**Calculated volume per atom and maximum atomic spin moment of crystals that contain tin**

The 6 crystals that contain tin in the table below were calculated with PBEsol in VASP 6.6.1, and for each we give the volume per atom and maximum atomic spin moment.

```
crystal     structure  volume per atom (Å³)  max. spin moment of an atom (μB)
Co3Sn2S2         R-3m                  15.0                               0.3
InNi9Sn2        P-6m2                  13.6                               0.7
Fe3Sn2           R-3m                  15.5                               2.1
MnAl2ReSn2      P-4m2                  17.9                               2.6
FeAg2SnS4        Fmm2                  21.8                               3.0
EuPd2Sn2       P4/nmm                  22.0                               6.5
```

Looking at the volume per atom, the largest value belongs to EuPd2Sn2 (22.0 Å³) and the smallest to InNi9Sn2 (13.6 Å³). The volume per atom and the maximum atomic spin moment largely go together in this set: a larger volume per atom usually comes with a larger maximum atomic spin moment. One exception is given by Co3Sn2S2 and InNi9Sn2: the volume per atom is larger for Co3Sn2S2 (15.0 Å³) than for InNi9Sn2 (13.6 Å³), while the maximum atomic spin moment is smaller for Co3Sn2S2 (0.3 μB) than for InNi9Sn2 (0.7 μB). Although their volume per atom is nearly identical, 21.8 Å³ for FeAg2SnS4 and 22.0 Å³ for EuPd2Sn2, the two differ clearly in maximum atomic spin moment, with 3.0 μB and 6.5 μB.